Computed elastic constant C11, longitudinal speed of sound, elastic constant C12 and Poisson's ratio for a set of crystals that contain oxygen

The table below lists the elastic constant C11, longitudinal speed of sound, elastic constant C12 and Poisson's ratio of 10 crystals that contain oxygen, as calculated with rigid-ion Morse in LAMMPS 22 Jul 2025.

```
crystal	structure	C11 (GPa)	longitudinal speed of sound (km/s)	C12 (GPa)	Poisson's ratio
ZrSiGeSnO8	I-4m2	402.6	7.7	159.66	0.35
TiO2	P4_2/mnm	348.0	9.8	160.38	0.26
TiO2	rutile	348.0	9.8	160.35	0.26
MgNi2O3	P-3m1	333.3	7.7	111.10	0.25
BaSr2ZrTi2O9	P-3m1	297.5	7.3	110.59	0.27
Ba3Ti2SnO9	P4/mmm	240.1	6.6	115.42	0.26
Sr2CaTi2O7	I4mm	223.4	7.2	95.31	0.29
MgZn5O6	P31m	205.3	6.1	135.39	0.38
Ca4ZnO5	R-3m	174.7	7.0	103.93	0.31
Sr6SnO8	Fm-3m	142.1	5.1	36.25	0.26
```

The highest elastic constant C11 in this set belongs to ZrSiGeSnO8 (402.6 GPa), and the lowest elastic constant C11 belongs to Sr6SnO8 (142.1 GPa). Across the table, crystals with a higher longitudinal speed of sound mostly have a higher elastic constant C11 as well, although the link is not strict. One exception is TiO2 (P4_2/mnm) compared with ZrSiGeSnO8. Although the longitudinal speed of sound of TiO2 (P4_2/mnm) is higher, at 9.8 km/s against 7.7 km/s, its elastic constant C11 of 348.0 GPa is lower than the 402.6 GPa of ZrSiGeSnO8.